This table covers 9 sheets that contain selenium. The layer spacing, mean nearest-neighbour distance and interlayer binding energy shown for each were computed with rev-vdW-DF2, and the runs were done in VASP.

```
crystal                                form  layer spacing (Å)  mean nearest-neighbour distance (Å)  binding energy of the two layers (J/m²)
GeSb2Se4      parallel, Se over a deeper Se            13.1098                                 2.79                                     0.35
CdSiTe2Se           turned 180°, Te over Se            10.3595                                 2.78                                     0.32
WTeSe               turned 180°, Se over Te             7.4358                                 2.61                                     0.24
NbTeSe           parallel, Se over a hollow             6.6665                                 2.67                                     0.42
WSe2                 turned 180°, Se over W             6.5546                                 2.54                                     0.36
MoSe2               turned 180°, Se over Mo             6.5195                                 2.54                                     0.36
HfTeSe                 parallel, Se over Se             6.4838                                 2.74                                     0.33
TiSe2      turned 180°, Se over a deeper Se             6.1834                                 2.55                                     0.35
PbSe                turned 180°, Pb over Pb             4.4205                                 2.82                                     0.31
```

Knowing the layer spacing of a crystal here tells you little about its mean nearest-neighbour distance. In this table, GeSb2Se4 has the largest layer spacing, at 13.1098 Å, and PbSe the smallest, at 4.4205 Å.